**Data on crystals of three elements: band gap, density and formation energy**

Listed here are 10 crystals of three elements with their band gap, density and formation energy. All values were calculated with PBEsol in VASP.

\begin{tabular}{lrrr}
\hline
crystal & band gap (eV) & density (g/cm³) & formation energy (eV/atom) \\
\hline
WSiS5 (I4mm) & 0.0 & 3.08 & 0.13 \\
TiWSi2 (R-3m) & 0.0 & 7.64 & -0.04 \\
In5AsP4 (R3m) & 0.2 & 4.94 & -0.20 \\
Ag2SnBr6 (Fm-3m) & 0.4 & 5.24 & -0.31 \\
Ti2NbAl5 (P4/mmm) & 0.0 & 4.27 & -0.39 \\
YGa3N4 (P3m1) & 1.5 & 5.72 & -0.73 \\
MgZnSe2 (Pmn2\_1) & 1.8 & 4.24 & -0.93 \\
Ba2GeTe3 (P-3m1) & 0.6 & 5.59 & -1.14 \\
Ti3CoS6 (R-3) & 0.0 & 4.21 & -1.31 \\
RuSiO4 (I4\_1md) & 0.0 & 5.89 & -1.91 \\
\hline
\end{tabular}

In this set of crystals, the formation energy does not follow the band gap in any clear way. Taking only the 3 crystals that contain silicon, the mean band gap comes to 0.0 eV. The remaining crystals give 0.6 eV.